### The ionisation energy, surface energy and minimum direct gap of films that contain strontium

For 15 films that contain strontium, we collect here the ionisation energy, surface energy and minimum direct gap as calculated with PBEsol using SIESTA.

```
crystal          crystal structure    film  ionisation energy (eV)  surface energy (J/m²)  minimum direct gap (eV)
BaSrI2F2(11-20)               R-3m   4.3 Å                    5.34                   0.21                    3.818
BaSrH4(101)                 P4/mmm   3.5 Å                    3.96                   0.38                    2.805
BaSrO4(100)                 Pmn2_1  10.1 Å                    3.02                   0.54                    2.693
SrMg2Bi2(11-20)              P-3m1   9.6 Å                    3.85                   0.64                    0.833
SrSnS3(010)                   Pnma   7.7 Å                    5.41                   0.66                    1.050
SrZn2Sb2(10-11)              P-3m1  13.8 Å                    4.10                   0.69                    0.573
SrAl2Si2(11-20)              P-3m1   8.4 Å                    3.42                   0.95                    0.770
SrCuSb(11-20)             P6_3/mmc   4.5 Å                    3.68                   0.95                    1.218
SrF2(311)                 fluorite  10.6 Å                    6.61                   1.01                    5.783
SrCaTi2O6(100)               I-42m  10.8 Å                    6.18                   1.12                    2.619
SrLi4P2(10-10)                R-3m   6.1 Å                    2.65                   1.15                    0.281
BaSrZr2O6(100)               I-42m   5.8 Å                    4.68                   1.16                    4.250
Sr2CuO3(010)                  Immm   8.0 Å                    3.24                   1.21                    0.524
SrMgO2(001)                   Pnma  16.3 Å                    5.26                   1.36                    2.970
SrHfO3(100)                 I4/mcm   8.6 Å                    5.68                   1.45                    3.789
```

- At one end of the range sits SrF2(311), with an ionisation energy of 6.61 eV. At the other end is SrLi4P2(10-10), with 2.65 eV.
- Broadly, crystals with a larger minimum direct gap also tend to have a higher ionisation energy.
- Still, there are departures from the trend, such as BaSrO4(100) and SrZn2Sb2(10-11). Here BaSrO4(100) has the larger minimum direct gap, at 2.693 eV against 0.573 eV, while its ionisation energy is lower, at 3.02 eV against 4.10 eV.